Calculated values of density, maximum zone-centre phonon frequency without LO shift, volume per atom and minimum optical phonon frequency for 10 crystals of three elements are collected in the table. The calculations used MACE-MPA-0 in MACE.

```
crystal       structure  density (g/cm³)  max. phonon at Γ, no LO shift (cm⁻¹)  volume per atom (Å³)  min. optical phonon at Γ (cm⁻¹)
Al3Co3Ni2          P4mm              6.5                                 360.1                11.952                           108.79
MgPdO2             R-3m              6.2                                 420.4                10.836                            71.39
Ti3AlSi           Pm-3m              3.5                                 582.5                19.027                          -145.51
Ca3GeO            Pm-3m              3.2                                 316.9                21.862                           104.80
TaFeSb     half-Heusler             11.6                                 188.9                17.165                           113.37
TaCrH              Amm2             12.2                                1399.4                10.584                           171.01
LiNiSn2           P-3m1              6.1                                 334.1                20.472                           116.41
FeNiB              Ima2              7.8                                 486.3                 8.924                           120.84
NaCdSb             Pnma              5.2                                 137.1                27.467                            38.12
MgZn4O5             R3m              4.9                                 548.4                12.384                            59.01
```

In most cases, the density is lower where the volume per atom is larger. TaFeSb runs against this: its volume per atom is larger than that of MgPdO2 (17.165 Å³ against 10.836 Å³), yet its density, 11.6 g/cm³, is higher than the 6.2 g/cm³ of MgPdO2. Density equals mean atomic mass divided by volume per atom. TaFeSb has the larger volume per atom, but its atoms average 119.52 u against 40.68 u for MgPdO2, which makes TaFeSb the denser of the two. LiNiSn2 and MgZn4O5 also go against the tendency. The volume per atom of LiNiSn2 is larger, 20.472 Å³ compared with 12.384 Å³, but the density of LiNiSn2 is higher, 6.1 g/cm³ compared with 4.9 g/cm³. Comparing mean atomic masses, 75.76 u for LiNiSn2 and 36.58 u for MgZn4O5, shows why LiNiSn2 is the denser crystal despite its larger volume per atom. Density is mean atomic mass divided by volume per atom, and here the mass difference wins. With 27.467 Å³, NaCdSb has the largest volume per atom in the table, while FeNiB has the smallest, 8.924 Å³. Where the table gives a phonon frequency below zero, that frequency is in fact imaginary, so the structure cannot be stable in this form.